### Results for crystals of space group I-42d: density, band gap and mean nearest-neighbour distance

We calculated the density, band gap and mean nearest-neighbour distance of 9 crystals of space group I-42d with vdW-DF-C09 as implemented in SIESTA, and the values are collected in the table. Unlike the other columns, the mean atomic mass was derived from the chemical formula rather than from the calculations.

| crystal | density (g/cm³) | band gap (eV) | mean atomic mass (u) | mean nearest-neighbour distance (Å) |
|---|---|---|---|---|
| CaGeN2 | 4.5 | 2.59 | 35.2 | 2.02 |
| CdGeN2 | 6.7 | 0.70 | 53.3 | 1.98 |
| AgGaS2 | 4.7 | 1.05 | 60.4 | 2.37 |
| CdGeP2 | 4.5 | 0.69 | 61.7 | 2.41 |
| AlCuSe2 | 4.7 | 1.11 | 62.1 | 2.42 |
| CdGeAs2 | 5.4 | 0.00 | 83.7 | 2.52 |
| AlCuTe2 | 5.2 | 1.21 | 86.4 | 2.61 |
| GaCuTe2 | 5.8 | 0.29 | 97.1 | 2.60 |
| GaAgTe2 | 5.8 | 0.24 | 108.2 | 2.69 |

The mean nearest-neighbour distance was largest for GaAgTe2 (2.69 Å) and smallest for CdGeN2 (1.98 Å). In most cases, a higher mean atomic mass was accompanied by a larger mean nearest-neighbour distance. Compared with CaGeN2, CdGeN2 had a higher mean atomic mass (53.3 u against 35.2 u) but a smaller mean nearest-neighbour distance (1.98 Å against 2.02 Å), contrary to the trend. The series CdGeN2 1.98 Å, CdGeP2 2.41 Å, CdGeAs2 2.52 Å differed only in one element, taken from successive rows of the same group, and the mean nearest-neighbour distance grew monotonically.